### Computed distance to the site's neighbours, change in volume per atom and substitution energy of point defects in crystals that contain silicon

Calculated distance to the site's neighbours, change in volume per atom and substitution energy for 14 point defects in crystals that contain silicon are given in the table. The calculations used r2SCAN as implemented in VASP.

```
crystal,crystal structure,defect,mean distance to neighbours (Å),change in volume (%),substitution energy (eV)
SrSi2,P4_132,"Ba-doped, cell of 48 atoms",3.3292,0.581,0.0
Ti3WSi4,Pmm2,"Sc-doped, cell of 32 atoms",2.8384,1.286,0.5
Mo3Si,Pm-3n,"As-doped, cell of 32 atoms",2.7565,0.393,1.1
LaIrSi3,I4mm,"As-doped, cell of 25 atoms",2.7036,0.935,-0.2
Si3Ge3C2,P3m1,"Sn-doped, cell of 32 atoms",2.4590,1.689,1.4
ZnBeSi2As4,I-4,"Ga-doped, cell of 32 atoms",2.4494,0.017,1.0
Si5Ge7,R3,"Al-doped, cell of 24 atoms",2.4480,0.971,0.5
CoSi2,fluorite,"Re-doped, cell of 24 atoms",2.2960,1.500,0.7
ZrNb3Si2C6,P3m1,"B-doped, cell of 36 atoms",2.0466,1.185,1.0
Al2SiO5,P-1,"Zn-doped, cell of 32 atoms",2.0254,1.943,6.5
SiC,P6_3mc,"Rh-doped, cell of 32 atoms",2.0076,1.623,4.3
WSiC2,P3m1,"N-doped, cell of 32 atoms",1.9323,-0.796,-1.3
Si3Ge3N8,P31c,"Al-doped, cell of 28 atoms",1.8450,0.262,-0.9
Si5GeN8,Cc,"C-doped, cell of 28 atoms",1.8154,1.372,3.6
```

On the whole, the substitution energy follows the change in volume per atom: where the change in volume per atom is larger, the substitution energy is usually higher too. An exception is Sc-doped Ti3WSi4: its change in volume per atom (1.286 %) is larger than that of As-doped Mo3Si (0.393 %), yet its substitution energy (0.5 eV) is lower than that of As-doped Mo3Si (1.1 eV). Likewise, As-doped LaIrSi3 has a larger change in volume per atom than Ga-doped ZnBeSi2As4 (0.935 % compared with 0.017 %), while the substitution energy of As-doped LaIrSi3, −0.2 eV, is lower than the 1.0 eV found for Ga-doped ZnBeSi2As4. At the upper end of the substitution energy values is Zn-doped Al2SiO5 with 6.5 eV. At the lower end is N-doped WSiC2 with −1.3 eV.

The defects are neutral, and their energies refer to atoms exchanged with the pure elements.